**Results: electron affinity, ionisation energy and minimum direct gap for films with (100) faces**

This table holds the electron affinity, ionisation energy and minimum direct gap of 13 films with (100) faces, calculated with HSE06 in VASP 6.6.1. I did not relax the structures with the method used for these numbers. They were relaxed with r2SCAN first.

\begin{tabular}{lrrrrr}
\hline
crystal & crystal structure & film & electron affinity (eV) & ionisation energy (eV) & minimum direct gap (eV) \\
\hline
GaInSb2(100) & Pmn2\_1 & 8.9 Å & 3.7 & 5.0 & 1.46 \\
BaCdPF(100) & P4/nmm & 8.7 Å & 2.2 & 4.0 & 1.78 \\
Si2Ge3Sn(100) & Pmn2\_1 & 4.0 Å, H-capped & 2.6 & 5.4 & 2.80 \\
Al3Ga2Sb5(100) & Imm2 & 6.5 Å & 4.6 & 5.2 & 0.85 \\
GaIn2Sb3(100) & Imm2 & 9.0 Å & 3.6 & 4.9 & 1.42 \\
P3N5(100) & Imm2 & 3.9 Å & 4.7 & 5.2 & 0.70 \\
Al2Ga3Sb4As(100) & Imm2 & 8.6 Å & 3.9 & 5.1 & 1.21 \\
Sn4PbTe4Se(100) & I4/mmm & 4.4 Å & 3.5 & 5.0 & 1.58 \\
Ga2AgAsSe2(100) & I-4m2 & 4.0 Å & 3.9 & 4.9 & 0.95 \\
ThSO(100) & P4/nmm & 9.8 Å & 2.5 & 5.4 & 2.92 \\
NaCuSe(100) & P4/nmm & 10.1 Å & 3.1 & 4.2 & 1.11 \\
In2AsN(100) & Pmn2\_1 & 3.9 Å & 3.3 & 5.7 & 2.44 \\
Al2Ga3Sb5(100) & Imm2 & 8.7 Å & 3.8 & 5.1 & 1.32 \\
\hline
\end{tabular}

The minimum direct gap ranges from 0.70 eV for P3N5(100) to 2.92 eV for ThSO(100). On the whole, the minimum direct gap is smaller where the electron affinity is larger. One pair that does not fit is GaInSb2(100) (electron affinity 3.7 eV, minimum direct gap 1.46 eV) and NaCuSe(100) (electron affinity 3.1 eV, minimum direct gap 1.11 eV). The electron affinity of GaInSb2(100) is larger, and still its minimum direct gap is larger. Taking only the 6 crystals that contain gallium, I get a mean minimum direct gap of 1.20 eV, against 1.90 eV for all other entries.